Change in volume per atom and gap between filled and empty levels of tellurium-doped crystals

This table gives 14 tellurium-doped crystals and their change in volume per atom and gap between filled and empty levels. All values come from PBE+D3(BJ) calculations run in GPAW.

| crystal | crystal structure | defect | change in volume (%) | gap between filled and empty levels (eV) |
|---|---|---|---|---|
| CdHgI4 | P-4m2 | Te-doped, cell of 24 atoms | -1.145 | 0.17 |
| CuI | P3m1 | Te-doped, cell of 36 atoms | -0.466 | 0.00 |
| W2Se3S | P-6m2 | Te-doped, cell of 36 atoms | 0.991 | 0.54 |
| ZrHfSe3S | P3m1 | Te-doped, cell of 24 atoms | 1.368 | 0.04 |
| SnSeS | Cm | Te-doped, cell of 27 atoms | 1.395 | 0.63 |
| W2Mo2SeS7 | P3m1 | Te-doped, cell of 48 atoms | 1.476 | 0.56 |
| MoSe2 | P6_3/mmc | Te-doped, cell of 24 atoms | 1.495 | 0.69 |
| W3MoSe8 | Pmm2 | Te-doped, cell of 24 atoms | 1.508 | 0.77 |
| TiSnSeS3 | P3m1 | Te-doped, cell of 24 atoms | 1.825 | 0.00 |
| WSeS | R3m | Te-doped, cell of 36 atoms | 2.252 | 0.84 |
| Sn2SeS3 | P3m1 | Te-doped, cell of 24 atoms | 2.457 | 0.53 |
| ZrHfSe2S2 | P-3m1 | Te-doped, cell of 24 atoms | 2.715 | 0.13 |
| GaP | zinc blende | Te-doped, cell of 32 atoms | 2.775 | 0.00 |
| ZrHfSeS3 | P3m1 | Te-doped, cell of 24 atoms | 2.886 | 0.07 |

- Of the crystals in the table, Te-doped ZrHfSeS3 has the largest change in volume per atom, at 2.886 %. Te-doped CdHgI4 has the smallest, at -1.145 %.
- No clear link between the gap between filled and empty levels and the change in volume per atom appears in these data.
- The mean change in volume per atom is 1.852 % for the 11 crystals that contain selenium. It is 0.388 % for the rest.